## Calculated effective electron mass and effective hole mass for crystals that contain hafnium

We look at 15 crystals that contain hafnium. Their effective electron mass and effective hole mass were calculated with PBE. The code was CP2K. The atomic positions and cells were first relaxed with PBEsol. Mean atomic mass comes from the formula alone. No calculation is needed.

```
crystal      structure  electron mass (mₑ)  hole mass (mₑ)  mean atomic mass (u)
HfSnS4            Imma               0.176            0.34                  70.9
HfTi2Pb3O9      P4/mmm               0.703            0.42                  69.3
ZrHf3Pb4O12       I4mm               0.302            0.54                  82.4
HfSnO3            Pnma               0.387            0.61                  69.0
BaHfGa2O6        I-42m               0.410            1.02                  55.1
Ba2HfTiO6       P4/mmm               0.630            1.16                  59.7
Sr2ZrHfO6        Fm-3m               0.487            1.24                  54.1
HfTi3O8             Cm               0.712            1.38                  37.5
Hf3TiO8          I-42m               3.031            1.58                  59.3
HfFe2MoSb2         R3m               0.394            1.74                 104.9
Hf2SiSnO8           Pm               0.439            1.91                  52.6
ZrHfSi2O8        I-4m2               1.876            2.33                  37.8
Hf2SiSnO8        I-4m2               0.578            3.20                  52.6
Hf3Si3N8           P-6               0.534            3.24                  52.3
ZrHfTi2O8           Pm               1.626            4.18                  41.1
```

The largest effective hole mass in the table belongs to ZrHfTi2O8. The smallest belongs to HfSnS4. Sort the crystals by mean atomic mass. The effective hole mass then mostly falls along the list. So a higher mean atomic mass tends to go with a smaller effective hole mass. HfFe2MoSb2 and BaHfGa2O6 are one exception. The mean atomic mass of HfFe2MoSb2 is higher (104.9 u against 55.1 u). But its effective hole mass is larger (1.74 mₑ against 1.02 mₑ). The mean effective hole mass is 2.67 mₑ for the 4 crystals that contain silicon, and 1.29 mₑ for the others.